### Worked example with crystals that contain sulfur and their density, mean nearest-neighbour distance and formation energy

For this exercise we took 9 crystals that contain sulfur and calculated their density, mean nearest-neighbour distance and formation energy with vdW-DF-C09, using SIESTA. The results are in the table. Unlike the other columns, the mean atomic mass needed no calculation. We worked it out from the formula.

| crystal | structure | density (g/cm³) | mean nearest-neighbour distance (Å) | mean atomic mass (u) | formation energy (eV/atom) |
|---|---|---|---|---|---|
| K2S | antifluorite | 1.9 | 3.1736 | 37 | -1.3179 |
| Pb5Te4S | I4/mmm | 8.1 | 3.1228 | 158 | -0.4519 |
| Sn5Te4S | I4/mmm | 6.2 | 3.0543 | 114 | -0.3754 |
| SnS | rock salt | 5.1 | 2.8990 | 75 | -0.6803 |
| Na2S | antifluorite | 1.9 | 2.8318 | 26 | -1.2374 |
| GaSb3Te2Se3S | Cm | 5.9 | 2.7541 | 96 | -0.2968 |
| GaSb3Te2Se2S2 | Cm | 5.7 | 2.7320 | 91 | -0.3228 |
| Pb2Se3S | Fmm2 | 7.2 | 2.6292 | 114 | -0.4113 |
| ScGeSbS4 | R3m | 4.0 | 2.5796 | 53 | -1.0130 |

The formation energy was highest for GaSb3Te2Se3S at -0.2968 eV/atom and lowest for K2S at -1.3179 eV/atom. As a rule, a higher density went along with a higher formation energy in this table. The rule was a tendency, and it had exceptions. Not all crystals followed this. Compared with GaSb3Te2Se3S, Pb5Te4S had a higher density, 8.1 g/cm³ against 5.9 g/cm³, and still a lower formation energy, -0.4519 eV/atom against -0.2968 eV/atom. Among the crystals, 4 contain tellurium. Their mean formation energy was -0.3617 eV/atom, while the others had a mean formation energy of -0.9320 eV/atom.